### Density of states near the Fermi level and work function across a set of films with (11-20) faces that contain nitrogen

For 9 films with (11-20) faces that contain nitrogen, the density of states near the Fermi level and work function were calculated with LDA using SIESTA, and the results are collected in the following table. Structural relaxation had been carried out with PBEsol before the properties were calculated.

```
crystal,crystal structure,film,DOS within 0.2 eV of the Fermi level (states/eV per atom),work function (eV)
Sr2N(11-20),R-3m,9.5 Å,0.33,1.0
HfVN2(11-20),P-6m2,5.3 Å,0.51,3.0
ZrHfN2(11-20),P-6m2,9.4 Å,0.50,3.4
ZrMoN2(11-20),P-6m2,4.4 Å,0.74,3.5
WMoN2(11-20),P3m1,4.4 Å,0.48,3.8
TaNbN2(11-20),P-6m2,4.4 Å,0.75,3.9
Ta2CN(11-20),P3m1,4.8 Å,0.40,4.1
VMoN2(11-20),P-6m2,5.7 Å,0.61,4.3
WN(11-20),WC type,5.7 Å,0.36,4.5
```

No clear relation between the work function and the density of states near the Fermi level is apparent in this table. At 0.75 states/eV per atom, the density of states near the Fermi level of TaNbN2(11-20) is highest among these crystals, and at 0.33 states/eV per atom, that of Sr2N(11-20) is lowest. For the 3 crystals that contain molybdenum, the density of states near the Fermi level averages 0.61 states/eV per atom. The remaining entries average 0.47 states/eV per atom.